Below are effective hole mass, effective electron mass and band gap for 11 crystals that contain indium. The values come from PBE calculations run in SIESTA. Before these calculations, all structures had been relaxed with PBEsol. Mean atomic masses come from the formulas, not from the calculations.

| crystal | hole mass (mₑ) | electron mass (mₑ) | band gap (eV) | mean atomic mass (u) |
|---|---|---|---|---|
| Y3Sc3InN7 (R3m) | 0.6 | 0.31 | 0.3 | 44 |
| Al2In2SbAs3 (C2) | 0.1 | 0.06 | 0.7 | 79 |
| Y4InN5 (R-3m) | 0.5 | 0.31 | 0.7 | 54 |
| Al2GaInSbAs3 (P2_1) | 0.1 | 0.07 | 0.8 | 73 |
| AlInAs2 (F-43m) | 0.1 | 0.06 | 0.8 | 73 |
| GaIn4P5 (Imm2) | 0.2 | 0.07 | 0.9 | 68 |
| Y2AlInN4 (R3m) | 0.6 | 0.36 | 1.0 | 47 |
| YGaIn2N4 (I-4) | 2.4 | 0.24 | 1.1 | 56 |
| ScInN2 (Pmmn) | 0.6 | 0.83 | 1.8 | 47 |
| NaInS2 (I-42d) | 0.7 | 0.28 | 2.2 | 50 |
| ScInSi2O7 (C2) | 2.5 | 0.55 | 3.7 | 30 |

Averaged over the 3 crystals that contain scandium, the effective electron mass comes to 0.56 mₑ. Over the others it comes to 0.18 mₑ. As a rule, where the effective electron mass is larger, the mean atomic mass is lower. Against the trend, Y2AlInN4 has a larger effective electron mass than Y3Sc3InN7, 0.36 mₑ against 0.31 mₑ, and a mean atomic mass that is higher, 47 u against 44 u. Measured band gaps are usually larger than those calculated with PBE. Calculations of this kind do not show whether all these crystals can be made. Some exist only on paper.